Listed below are 9 sodium-doped crystals. For each, the substitution energy and maximum gap near the Fermi level were obtained by calculation with r2SCAN in VASP.

```
crystal,crystal structure,defect,substitution energy (eV),max. gap near the Fermi level (eV)
CaAl2O4,P2_1/m,"Na-doped, cell of 28 atoms",5.1,6.02
MgO2,Pa-3,"Na-doped, cell of 48 atoms",4.4,4.43
LiTaO3,R3c,"Na-doped, cell of 40 atoms",0.7,4.22
KBrO3,R3m,"Na-doped, cell of 35 atoms",0.6,4.04
KNO3,R3m,"Na-doped, cell of 35 atoms",0.5,3.46
ZnS,wurtzite,"Na-doped, cell of 36 atoms",1.3,2.74
SrCaTi2O6,I-42m,"Na-doped, cell of 40 atoms",4.8,2.56
Pb5Te3Se2,R-3m,"Na-doped, cell of 30 atoms",-0.6,1.07
SnPb5Te4S2,Pm,"Na-doped, cell of 24 atoms",-0.7,0.72
```

Of all crystals listed, Na-doped CaAl2O4 has the largest maximum gap near the Fermi level (6.02 eV) and Na-doped SnPb5Te4S2 the smallest (0.72 eV). A higher substitution energy goes, as a rule, with a larger maximum gap near the Fermi level. An exception is Na-doped SrCaTi2O6 compared with Na-doped LiTaO3. Although Na-doped SrCaTi2O6 has the higher substitution energy, 4.8 eV against 0.7 eV, its maximum gap near the Fermi level of 2.56 eV is smaller than the 4.22 eV of Na-doped LiTaO3. The mean maximum gap near the Fermi level is 4.12 eV over the 6 crystals that contain oxygen and 1.51 eV over the remaining ones.

The energies listed are those of neutral defects, referred to the pure elements for the atoms added or removed.